### The band gaps of crystals of 5 elements

For 11 crystals of 5 elements, we calculated the band gaps with PBE, using GPAW. The results are collected in the table that follows. The mean atomic mass in the table is not a result of the calculations. It follows directly from the chemical formula.

| crystal | structure | mean atomic mass (u) | band gap (eV) |
|---|---|---|---|
| Y2Re4SiGeC2 | Amm2 | 105 | 0.000 |
| SrTiSnPbO6 | P4/nmm | 56 | 1.893 |
| SrTiSnPbO6 | R3m | 56 | 2.842 |
| Al3GaIn2P3N3 | Cm | 43 | 0.849 |
| Ta2Nb2TeC2S | Pmm2 | 91 | 0.000 |
| KYTaAlO6 | P4mm | 43 | 1.839 |
| ZrTiTa2Ir4Si4 | Pm | 115 | 0.000 |
| ZrHfSiGeS8 | I-4 | 52 | 0.224 |
| Cd2Hg2TeSe2S | Cmm2 | 118 | 0.000 |
| MnFeCo2Ni2Pt2 | Pmmm | 92 | 0.000 |
| KSrZrBiO6 | F-43m | 52 | 1.323 |

As a rule of thumb, the band gap runs against the mean atomic mass here. A crystal whose mean atomic mass is higher mostly has a band gap that is smaller. Compare SrTiSnPbO6 (R3m) and Al3GaIn2P3N3: the mean atomic mass is higher for SrTiSnPbO6 (R3m) (56 u, against 43 u), while the band gap is larger (2.842 eV, against 0.849 eV).

The tendency does not hold for SrTiSnPbO6 (P4/nmm) and ZrHfSiGeS8 either. Here SrTiSnPbO6 (P4/nmm) is the crystal with the higher mean atomic mass, 56 u as opposed to 52 u, while its band gap (1.893 eV) is larger than that of ZrHfSiGeS8 (0.224 eV). Of the crystals in the table, 4 contain oxygen. Their mean band gap is 1.974 eV, against 0.153 eV for the others.